Formation energy, maximum atomic spin moment and lattice parameter c across crystals of space group Pmma

All values in the following table come from PBE+U calculations in VASP 6.6.1 and give the formation energy, maximum atomic spin moment and lattice parameter c of 11 crystals of space group Pmma.

| crystal | formation energy (eV/atom) | max. spin moment of an atom (μB) | c (Å) |
|---|---|---|---|
| RbSc2VF10 | -3.834 | 1.89 | 6.734 |
| KScV2F10 | -3.499 | 1.90 | 6.485 |
| RbInNi2F10 | -2.274 | 2.28 | 6.522 |
| KCr2InF10 | -2.886 | 2.88 | 6.444 |
| RbIn2CoF10 | -2.697 | 3.25 | 6.709 |
| CsScMn2F10 | -3.170 | 3.95 | 6.984 |
| SrScFe2O5 | -2.490 | 4.22 | 7.821 |
| CsIn2FeF10 | -2.840 | 4.43 | 6.911 |
| MnPdO3 | -1.347 | 4.48 | 5.050 |
| GdLuRu2C4 | -0.110 | 6.88 | 6.086 |
| GdIn3AgRh | -0.374 | 6.95 | 7.600 |

The highest formation energy in the table belongs to GdLuRu2C4 (-0.110 eV/atom), and the lowest to RbSc2VF10 (-3.834 eV/atom). There is a general tendency for the formation energy to be higher in crystals whose maximum atomic spin moment is larger, with some exceptions. One exception to this is CsScMn2F10, which has a larger maximum atomic spin moment than RbInNi2F10 (3.95 μB against 2.28 μB), yet its formation energy of -3.170 eV/atom is lower than the -2.274 eV/atom of RbInNi2F10.